# Band gap and ionisation energy of films with (11-20) faces

Using WC as implemented in SIESTA, the band gap and ionisation energy of 9 films with (11-20) faces were calculated. The results are shown below. The calculations start from structures that had been relaxed beforehand with PBEsol.

```
crystal	crystal structure	film	band gap (eV)	ionisation energy (eV)
LiTaO3(11-20)	R3c	5.1 Å	3.837	6.2
LiNbO3(11-20)	R3c	7.7 Å	2.805	7.1
MgCdTe2(11-20)	P3m1	6.9 Å	2.423	5.6
Pb2SeS(11-20)	R-3m	4.2 Å	1.659	4.7
Li3AgPCl(11-20)	R3m	3.5 Å	1.272	3.0
In2TeC(11-20)	R3m	3.9 Å	1.136	5.0
Ge(11-20)	P6_3/mmc	12.0 Å, H-capped	0.970	4.3
GaAlAs2(11-20)	P3m1	6.0 Å	0.850	5.3
Sc3InN4(11-20)	R-3m	8.0 Å	0.456	3.4
```

LiTaO3(11-20) shows the largest band gap in the table (3.837 eV), while the smallest belongs to Sc3InN4(11-20) (0.456 eV). Taken as a whole, the table shows a tendency for the band gap to be larger in crystals whose ionisation energy is higher. Not every pair follows the pattern. For GaAlAs2(11-20) and Li3AgPCl(11-20), the ionisation energies are 5.3 eV and 3.0 eV, so GaAlAs2(11-20) has the higher ionisation energy, yet the band gaps are 0.850 eV and 1.272 eV, and the band gap of GaAlAs2(11-20) is the smaller one.